**Crystals of space group R3m: mean nearest-neighbour distance, formation energy and minimum direct gap**

Below are the mean nearest-neighbour distance, formation energy and minimum direct gap of 9 crystals of space group R3m. They were calculated with VASP 6.6.1, using PBE.

| crystal | mean nearest-neighbour distance (Å) | formation energy (eV/atom) | minimum direct gap (eV) |
|---|---|---|---|
| Mg4Zn3O7 | 2.13 | -2.1138 | 2.170 |
| Sc2GaIn2N5 | 2.26 | -0.5944 | 1.584 |
| LuSc3AlN5 | 2.23 | -1.6983 | 1.231 |
| MgGeSeS | 2.68 | -0.7267 | 1.159 |
| Mg2Zn5O7 | 2.00 | -1.7784 | 1.079 |
| Zr2Co2SbAs | 2.53 | -0.8048 | 1.079 |
| GaAgO2 | 2.06 | -1.1498 | 0.983 |
| Pb7Se3S4 | 3.04 | -0.5526 | 0.456 |
| ZnGaTlO4 | 2.03 | -1.2937 | 0.327 |

Of all entries, the mean nearest-neighbour distance of Pb7Se3S4 was largest (3.04 Å), and that of Mg2Zn5O7 was smallest (2.00 Å). As a tendency, the mean nearest-neighbour distance was larger for crystals with a higher formation energy. GaAgO2 was an exception when compared with LuSc3AlN5. Its formation energy was higher, -1.1498 eV/atom against -1.6983 eV/atom, and yet its mean nearest-neighbour distance was smaller, 2.06 Å against 2.23 Å.